Crystals of space group Pmmn: computed density and volume per atom

For 18 crystals of space group Pmmn, the density and volume per atom were computed with PBE in VASP. The table shows them. The mean atomic mass in the table is not a calculated result. It follows from the formula.

```
crystal   mean atomic mass (u)  density (g/cm³)  volume per atom (Å³)
Be                           9              1.9                   7.9
NaOs                       107              8.0                  22.2
Al                          27              2.7                  16.5
CaNiN2                      32              4.3                  12.2
Ba                         137              3.6                  63.6
Al3H                        20              2.5                  13.5
NaC2                        16              2.0                  12.7
WSe3                       105              7.0                  25.0
Ag                         108             10.1                  17.7
Ti2NiSi3                    40              4.8                  13.8
DyMgF                       69              5.5                  20.9
SbH                         61              5.9                  17.4
InSb                       118              6.8                  28.7
Hf                         178             13.2                  22.5
Sr2Br                       85              3.3                  42.4
NaH                         12              1.4                  13.9
MgZnS                       41              3.2                  21.1
P                           31              2.7                  18.9
```

Crystals with a larger volume per atom mostly have a higher mean atomic mass as well, though not without exceptions. NaH and CaNiN2 go against this. The volume per atom of NaH is larger (13.9 Å³ against 12.2 Å³), but its mean atomic mass is lower (12 u against 32 u). The volume per atom is largest for Ba (63.6 Å³) and smallest for Be (7.9 Å³). NaOs and Hf show that a similar volume per atom need not mean a similar mean atomic mass: 22.2 Å³ and 22.5 Å³, but 107 u and 178 u.